For 13 crystals of three elements, the minimum direct gap, density and mean nearest-neighbour distance were calculated with GFN1-xTB, using tblite 0.8.0. The results are given in the following table.

```
crystal	structure	minimum direct gap (eV)	density (g/cm³)	mean nearest-neighbour distance (Å)
W2Se3S	P3m1	1.667	9.62	2.49
W3MoSe8	Imm2	1.472	9.30	2.53
HfW3S8	P-6m2	0.502	7.55	2.45
WMoS4	P-3m1	0.987	6.53	2.43
W3MoSe12	P4	0.384	6.31	2.37
Si5PbC6	P31m	3.057	4.82	1.95
NaAg3I4	P-43m	2.886	4.80	2.87
B4SbP3	P-43m	1.570	4.10	2.02
AlB5N6	Cm	3.518	3.38	1.59
AlB3N4	P-4m2	2.228	3.34	1.63
AlB3N4	R3m	1.272	3.32	1.59
B2PN	I-42d	2.902	3.19	1.72
B4PN3	R-3m	2.396	2.21	1.51
```

The mean nearest-neighbour distance ranged from 1.51 Å for B4PN3 to 2.87 Å for NaAg3I4. On the whole, the mean nearest-neighbour distance increased with the density, so that crystals with a higher density mostly had a larger mean nearest-neighbour distance. An exception to this tendency was HfW3S8: its density was higher than that of NaAg3I4 (7.55 g/cm³ against 4.80 g/cm³), yet its mean nearest-neighbour distance was smaller (2.45 Å against 2.87 Å). For Si5PbC6 and NaAg3I4, the density nearly coincided (4.82 g/cm³ against 4.80 g/cm³), but the mean nearest-neighbour distance did not (1.95 Å against 2.87 Å).